For 11 crystals that contain calcium, the effective hole mass, effective electron mass and band gap below were computed with LDA using PySCF. All structures had been relaxed with PBEsol first. No calculation is needed for the mean atomic mass: the formula gives it.

```
crystal,structure,mean atomic mass (u),hole mass (mₑ),electron mass (mₑ),band gap (eV)
CaTe,rock salt,84,0.289,0.3,1.368
Ca4Te3S,Pm-3m,72,0.309,0.3,1.503
Ca2TeS,P4/mmm,60,0.321,0.3,1.585
CaSe,rock salt,60,0.357,0.3,1.900
Sr3CaSe4,Pm-3m,77,0.361,0.4,2.147
Ca4TeS3,Pm-3m,48,0.372,0.3,1.884
CaS,rock salt,36,0.450,0.4,2.163
Ca4S3O,Pm-3m,34,0.627,0.4,2.128
Ca4SO3,Pm-3m,30,0.658,0.5,2.680
Ca2AlSbO6,Fm-3m,32,0.933,0.3,2.388
CaF2,fluorite,26,1.870,0.5,7.037
```

Of all entries, CaF2 has the largest effective hole mass, at 1.870 mₑ, while CaTe has the smallest, at 0.289 mₑ. Where the effective hole mass is larger, the mean atomic mass tends to be lower.

Compare Sr3CaSe4 and Ca2TeS: the effective hole mass is 0.361 mₑ against 0.321 mₑ, so larger for Sr3CaSe4, but the mean atomic mass of Sr3CaSe4, 77 u, is higher than the 60 u of Ca2TeS. Going down the group, the effective hole mass falls throughout: CaS 0.450 mₑ, CaSe 0.357 mₑ, CaTe 0.289 mₑ.